Below are effective electron mass and minimum direct gap of 9 single layers. All values were calculated with SCAN in VASP 6.6.1. Relaxation of the structures was done earlier, with r2SCAN+D3(BJ).

```
crystal       electron mass (mₑ)  minimum direct gap (eV)
CdMoTeO6                    1.05                      3.6
HfPt2S6                     1.03                      1.9
W2MoS6                      0.35                      1.8
ZrHf2TiBr4N4                0.37                      1.8
WMoSe2S2                    0.40                      1.7
MoSeS                       0.47                      1.7
Bi2Sb2Te5S                  0.11                      1.0
GeSn2Se6                    0.33                      0.6
HgPbTe2                     0.04                      0.4
```

Crystals with a larger effective electron mass mostly have a larger minimum direct gap, with some exceptions. Compare WMoSe2S2 and W2MoS6. WMoSe2S2 has a larger effective electron mass (0.40 mₑ vs 0.35 mₑ), but its minimum direct gap is smaller: 1.7 eV vs 1.8 eV.